For 12 crystals with the spinel structure, the formation energy and lattice parameter a were computed with PBEsol using VASP 6.6.1, and the results are collected in the following table. The column of mean atomic mass is given for reference and follows from the formula alone.

| crystal | formation energy (eV/atom) | mean atomic mass (u) | a (Å) |
|---|---|---|---|
| Al2CuO4 | −2.3613 | 25.9 | 8.0837 |
| Zn2GeO4 | −1.5913 | 38.2 | 8.3451 |
| CaCo2O4 | −1.6530 | 31.7 | 8.3856 |
| Hf2SiN4 | −1.4162 | 63.0 | 8.6064 |
| Cd2SiO4 | −1.7869 | 45.3 | 8.7094 |
| In2CdO4 | −1.5320 | 58.0 | 9.2086 |
| FeNi2S4 | −0.4905 | 43.1 | 9.2440 |
| Co2CuS4 | −0.5271 | 44.2 | 9.3300 |
| CrNi2S4 | −0.4663 | 42.5 | 9.3618 |
| Co2PdS4 | −0.5260 | 50.4 | 9.4276 |
| CuRh2Se4 | −0.3995 | 83.6 | 10.2267 |
| Sc2CdSe4 | −1.3768 | 74.0 | 11.1829 |

The lattice parameters a range from 8.0837 Å for Al2CuO4 to 11.1829 Å for Sc2CdSe4. When the crystals are compared in pairs, the one with the larger lattice parameter a usually also has the higher formation energy. A counterexample is Sc2CdSe4, whose lattice parameter a (11.1829 Å) is larger than that of FeNi2S4 (9.2440 Å) but whose formation energy (−1.3768 eV/atom) is lower than the value for FeNi2S4 (−0.4905 eV/atom). Similarly, the results for Cd2SiO4 and Zn2GeO4 do not fit the tendency. With 8.7094 Å and 8.3451 Å, respectively, the lattice parameter a is larger for Cd2SiO4, but the formation energy of Cd2SiO4, −1.7869 eV/atom, is lower than that of Zn2GeO4, −1.5913 eV/atom. The lattice parameter a hardly distinguishes In2CdO4 from Co2CuS4, at 9.2086 Å and 9.3300 Å, whereas their formation energies differ markedly, −1.5320 eV/atom against −0.5271 eV/atom. For the subset of 5 crystals that contain oxygen, the average lattice parameter a amounts to 8.5465 Å, whereas the other crystals average 9.6256 Å.